Computed volume per atom and density for crystals of the CsCl type

Take 12 crystals of the CsCl type. Their volume per atom and density, as listed below, were obtained from PBEsol+D3(BJ) calculations in GPAW. Keep in mind that the mean atomic mass is not computed. It is fixed by the formula.

| crystal | mean atomic mass (u) | volume per atom (Å³) | density (g/cm³) |
|---|---|---|---|
| TiCo | 53.40 | 12.2 | 7.2 |
| TiNi | 53.28 | 12.7 | 7.0 |
| AlRu | 64.03 | 12.9 | 8.3 |
| AlIr | 109.60 | 13.0 | 14.0 |
| AlPt | 111.03 | 13.9 | 13.2 |
| NbRu | 96.99 | 15.0 | 10.7 |
| AlAu | 111.98 | 15.5 | 12.0 |
| NaCl | 29.22 | 19.4 | 2.5 |
| TlCl | 119.91 | 25.2 | 7.9 |
| PbTe | 167.40 | 28.0 | 9.9 |
| TlI | 165.64 | 33.1 | 8.3 |
| CsI | 129.91 | 42.8 | 5.0 |

CsI has the largest volume per atom here, 42.8 Å³. TiCo has the smallest, 12.2 Å³. The volume per atom and the mean atomic mass tend to move together. A larger volume per atom usually comes with a higher mean atomic mass. There can be exceptions. Compare NaCl with AlIr. The volume per atom is 19.4 Å³ for NaCl and 13.0 Å³ for AlIr. The mean atomic mass is 29.22 u for NaCl and 109.60 u for AlIr. So here the trend breaks, since the mean atomic mass of NaCl is lower. Now split the table. 4 crystals contain aluminium. Their mean volume per atom is 13.8 Å³. The others average 23.6 Å³.